### Elastic constant C11, formation energy and lattice parameter a of crystals of the Cu3Au type that contain aluminium

Below are elastic constant C11, formation energy and lattice parameter a of 6 crystals of the Cu3Au type that contain aluminium. All values were calculated with PET-MAD-S 1.6 in UPET.

| crystal | C11 (GPa) | formation energy (eV/atom) | a (Å) |
|---|---|---|---|
| Al3Rh | 202.55 | -0.54 | 3.83 |
| Al3Ir | 234.86 | -0.55 | 3.84 |
| Al3Cu | 169.95 | -0.06 | 3.87 |
| AlPt3 | 301.52 | -0.73 | 3.90 |
| TiAl3 | 166.58 | -0.41 | 3.96 |
| Al3Ag | 150.71 | 0.01 | 4.01 |

Formation energy tends to be lower where elastic constant C11 is higher. Al3Cu and TiAl3 go against this: Al3Cu has the higher elastic constant C11 (169.95 GPa against 166.58 GPa) but the higher formation energy (-0.06 eV/atom against -0.41 eV/atom).